Vanadium-doped crystals: calculated maximum atomic spin moment, change in volume per atom and distance to the site's neighbours

This table reports calculated maximum atomic spin moment, change in volume per atom and distance to the site's neighbours for 7 vanadium-doped crystals. The calculations used r2SCAN+D3(BJ)-ATM in the unnamed code.

| crystal | crystal structure | defect | max. spin moment of an atom (μB) | change in volume (%) | mean distance to neighbours (Å) |
|---|---|---|---|---|---|
| In2O3 | R-3c | V-doped, cell of 40 atoms | 1.599 | -1.29 | 2.060 |
| ZrTiS4 | P-3m1 | V-doped, cell of 24 atoms | 1.129 | -0.97 | 2.424 |
| ZrHf3Se3S5 | Cm | V-doped, cell of 24 atoms | 1.271 | -2.12 | 2.489 |
| In | I4/mmm | V-doped, cell of 32 atoms | 3.133 | -2.12 | 3.190 |
| GaCuSe2 | I-42d | V-doped, cell of 40 atoms | 2.776 | 1.31 | 2.505 |
| CaMoO4 | I4_1/a | V-doped, cell of 48 atoms | 0.201 | -0.28 | 1.720 |
| Ba2SnO4 | I4/mmm | V-doped, cell of 35 atoms | 0.854 | -1.62 | 1.970 |

For the majority of entries, a larger maximum atomic spin moment is accompanied by a larger distance to the site's neighbours. V-doped In2O3 and V-doped ZrTiS4 run counter to this trend. The maximum atomic spin moment is 1.599 μB for V-doped In2O3 and 1.129 μB for V-doped ZrTiS4, whereas the distance to the site's neighbours is 2.060 Å and 2.424 Å, so that the distance to the site's neighbours of V-doped In2O3 is smaller despite its larger maximum atomic spin moment. For the 3 crystals that contain oxygen, the distance to the site's neighbours averages 1.917 Å. The other crystals average 2.652 Å. The distance to the site's neighbours ranges from 1.720 Å for V-doped CaMoO4 to 3.190 Å for V-doped In.